**Crystals that contain rubidium, band gaps**

Table of band gaps, calculated with PBE in FLEUR, covering 13 crystals that contain rubidium. The crystal structures used here come from relaxations done with r2SCAN. Mean atomic masses were taken from the formulae and are not outputs of the runs.

```
crystal                mean atomic mass (u)  band gap (eV)
RbAu (CsCl type)                     141.22            0.2
RbHg2AsSe (I-4m2)                    128.11            0.0
Rb2KBi (F-43m)                       104.75            0.2
Rb3Sb (Fm-3m)                         94.54            0.5
Rb4TeS (R-3m)                         83.59            1.8
RbBr (CsCl type)                      82.69            4.1
RbCuSe (half-Heusler)                 76.00            0.0
Rb2S (antifluorite)                   67.67            2.0
Rb2PbCl6 (Fm-3m)                      65.65            1.3
RbNaSe (half-Heusler)                 62.48            1.8
RbLiSe (half-Heusler)                 57.13            2.1
RbSrCl3 (P4/mbm)                      55.89            5.0
Rb2TiCl6 (Fm-3m)                      47.94            2.1
```

The 3 crystals that contain chlorine have a mean band gap of 2.8 eV, the others one of 1.3 eV. The mean atomic mass broadly runs against the band gap: a larger band gap usually comes with a lower mean atomic mass. Compare RbBr with RbNaSe: RbBr has the larger band gap (4.1 eV against 1.8 eV) but the higher mean atomic mass (82.69 u against 62.48 u).